**Films with (100) faces that contain nitrogen: electron affinity and minimum direct gap**

We calculated the electron affinity and minimum direct gap of 10 films with (100) faces that contain nitrogen. The method was PBE0@PBE, and the program was GPAW 26.7.0. The crystal structures were relaxed beforehand with PBEsol.

| crystal | crystal structure | film | electron affinity (eV) | minimum direct gap (eV) |
|---|---|---|---|---|
| Si2Ge2SbN3O2(100) | – | 10 Å, Sb at the surface | 2.6 | 2.7 |
| ZnGeN2(100) | Pna2_1 | 13.6 Å | 3.7 | 3.1 |
| RbAsC2N2(100) | – | 9 Å, As at the surface | 1.6 | 3.9 |
| Si2Ge2PN3O2(100) | – | 10 Å, P at the surface | 3.0 | 3.7 |
| SiGeN2O(100) | P2_1 | 9.6 Å | 3.1 | 5.2 |
| MgSiN2(100) | Pna2_1 | 10.6 Å | 1.9 | 4.3 |
| RbC2N3(100) | – | 9 Å, N at the surface | 1.0 | 6.4 |
| AlBN2(100) | Pmn2_1 | 12.7 Å | 1.6 | 4.7 |
| Al2GaP2N(100) | Imm2 | 7.2 Å | 3.9 | 2.2 |
| Y2Si3N4O3(100) | P-42_1m | 7.6 Å | 2.2 | 3.4 |

The electron affinity generally decreases with increasing minimum direct gap. This holds for most, though not necessarily all, of the crystals. The trend does not hold for SiGeN2O(100) and RbAsC2N2(100). SiGeN2O(100) has a larger minimum direct gap than RbAsC2N2(100) (5.2 eV and 3.9 eV). Its electron affinity of 3.1 eV is still larger than the 1.6 eV of RbAsC2N2(100). Of all crystals listed, RbC2N3(100) has the largest minimum direct gap (6.4 eV). Al2GaP2N(100) has the smallest minimum direct gap (2.2 eV).